Shear modulus and lattice parameter a for a set of crystals with the fluorite structure

The shear modulus and lattice parameter a shown below were computed for 7 crystals with the fluorite structure using PBEsol in SIESTA 5.4.2.

<table>
<tr><th>crystal</th><th>shear modulus (GPa)</th><th>a (Å)</th></tr>
<tr><td>SbO2</td><td>55.2</td><td>5.3003</td></tr>
<tr><td>ZnIn2</td><td>16.3</td><td>6.5158</td></tr>
<tr><td>HfO2</td><td>91.8</td><td>5.0377</td></tr>
<tr><td>SnO2</td><td>61.3</td><td>5.1334</td></tr>
<tr><td>NiSi2</td><td>52.4</td><td>5.4050</td></tr>
<tr><td>BiO2</td><td>48.9</td><td>5.4942</td></tr>
<tr><td>CoSi2</td><td>72.9</td><td>5.3298</td></tr>
</table>

The highest shear modulus in the table belongs to HfO2 (91.8 GPa), and the lowest to ZnIn2 (16.3 GPa). A larger lattice parameter a generally goes along with a lower shear modulus in this set. Among the departures from this tendency is CoSi2. Its lattice parameter a of 5.3298 Å exceeds the 5.3003 Å of SbO2, whereas its shear modulus (72.9 GPa) is higher than the 55.2 GPa found for SbO2.